## Ionisation energy and minimum direct gap for a set of films with (100) faces

For this part of the work we calculated the ionisation energy and minimum direct gap of 13 films with (100) faces, using PBE as implemented in VASP 6.6.1, and the results are collected in the table below.

```
crystal	crystal structure	film	ionisation energy (eV)	minimum direct gap (eV)
ZnSiO3(100)	C2/m	14.9 Å	6.4	1.40
Al5AsP4(100)	I-4	13.2 Å	5.1	0.98
HfO2(100)	P4_2/nmc	16.2 Å	5.6	3.76
PdSeS(100)	Pca2_1	5.8 Å	5.4	0.96
In5AsP4(100)	I-4m2	4.2 Å	5.3	1.68
Cd2HgTe3(100)	I-4m2	9.4 Å	5.2	1.03
B3AsN2(100)	Imm2	7.1 Å	5.6	1.53
AlGaO3(100)	C2/m	5.2 Å	6.7	2.36
Si2Ge(100)	C2/m	17.7 Å, H-capped	4.5	0.89
Si2PbC3(100)	Imm2	9.8 Å	5.0	0.55
LiAgF2(100)	Pmn2_1	4.7 Å	5.9	2.15
Al3As2P(100)	I-4m2	8.0 Å	5.4	1.66
Si2C(100)	Imm2	9.7 Å	5.4	0.76
```

Among these crystals, AlGaO3(100) has the highest ionisation energy, at 6.7 eV, while Si2Ge(100) has the lowest, at 4.5 eV. On the whole, crystals with a larger minimum direct gap also tend to have a higher ionisation energy, although the trend is not without exceptions. Against this trend, Al5AsP4(100) combines a larger minimum direct gap than Si2C(100) (0.98 eV versus 0.76 eV) with an ionisation energy that is lower (5.1 eV versus 5.4 eV).